Band gaps for a set of crystals that contain cadmium

The values of band gaps in this table are calculated, not measured. They come from PBEsol runs in GPAW for 8 crystals that contain cadmium. The crystal structures had been relaxed with PBE before these calculations. The mean atomic mass is not a calculated result. It follows from the formula.

| crystal | band gap (eV) | mean atomic mass (u) |
|---|---|---|
| ZnCdO2 (Pmc2_1) | 0.000 | 52.45 |
| TiCdSbN (P3m1) | 0.398 | 74.01 |
| Be2CdHgSe4 (P3m1) | 0.485 | 80.86 |
| BeCdO2 (P3m1) | 0.717 | 38.36 |
| CdHgSb2S4Cl2 (Pmn2_1) | 1.381 | 75.57 |
| ZnCdSn4O6 (Cm) | 0.962 | 62.39 |
| Mg2CdAg3 (P-3m1) | 0.000 | 80.77 |
| MgCd2S3 (P3m1) | 1.371 | 57.55 |

CdHgSb2S4Cl2 and MgCd2S3 are close in band gap: 1.381 eV and 1.371 eV. In mean atomic mass they are far apart: 75.57 u and 57.55 u. The band gap and the mean atomic mass show no clear relation in this table.